### The volume per atom, Fermi velocity and density of crystals that contain boron

The volume per atom, Fermi velocity and density of 11 crystals that contain boron were computed with r2SCAN+rVV10. VASP was used for all runs, and the table shows the results.

| crystal | structure | volume per atom (Å³) | mean Fermi velocity (×10⁵ m/s) | density (g/cm³) |
|---|---|---|---|---|
| BN | WC type | 5.9 | 9.19 | 3.5 |
| BSbN2 | R3m | 10.5 | 5.22 | 6.3 |
| NbB2 | P6/mmm | 9.3 | 8.49 | 6.8 |
| TaB2 | P6/mmm | 9.1 | 9.14 | 12.3 |
| MoB2 | P6/mmm | 8.7 | 6.66 | 7.5 |
| InBSbAs | R3m | 21.5 | 7.78 | 6.2 |
| MoB | Cmcm | 10.3 | 6.14 | 8.6 |
| VB | Cmcm | 9.0 | 4.13 | 5.7 |
| ReB | Cmcm | 10.1 | 6.18 | 16.2 |
| PtB | P6_3/mmc | 11.2 | 6.26 | 15.3 |
| AlBSb2 | P-6m2 | 29.9 | 3.14 | 3.9 |

Of all crystals in the table, ReB has the highest density and BN the lowest. The density does not follow the Fermi velocity in any clear way here. Of the crystals in the table, 3 contain antimony. They average 5.5 g/cm³ in density. The remaining crystals average 9.5 g/cm³. The Fermi velocity of MoB is 6.14 ×10⁵ m/s, close to the 6.18 ×10⁵ m/s of ReB. The density, however, is 8.6 g/cm³ for MoB and 16.2 g/cm³ for ReB.